Electron affinity and ionisation energy for a set of sheets that contain molybdenum

Listed here are 6 sheets that contain molybdenum with their electron affinity and ionisation energy, calculated with PBEsol in GPAW. Structural relaxation had been done with PBE+D3(BJ) before these calculations.

| crystal | form | electron affinity (eV) | ionisation energy (eV) |
|---|---|---|---|
| MoSeS | 2 layers | 3.776 | 4.619 |
| WMoSe2S2 | single layer | 3.789 | 5.512 |
| WMoSe4 | 2 layers | 3.968 | 5.058 |
| WMo2S6 | single layer | 4.133 | 5.939 |
| MoS2 | 2 layers | 4.324 | 5.513 |
| CdMoTeO6 | 2 layers | 5.071 | 7.927 |

At 5.071 eV, the electron affinity of CdMoTeO6 is the largest in the set. The electron affinity of MoSeS is the smallest, at 3.776 eV. In general, a higher ionisation energy goes with a larger electron affinity, with some exceptions. The tendency does not hold for WMoSe2S2 and WMoSe4. Although the ionisation energy of WMoSe2S2 is higher (5.512 eV against 5.058 eV), its electron affinity is smaller (3.789 eV against 3.968 eV). Averaged over the 3 crystals that contain selenium, the electron affinity is 3.844 eV. The other crystals average 4.509 eV.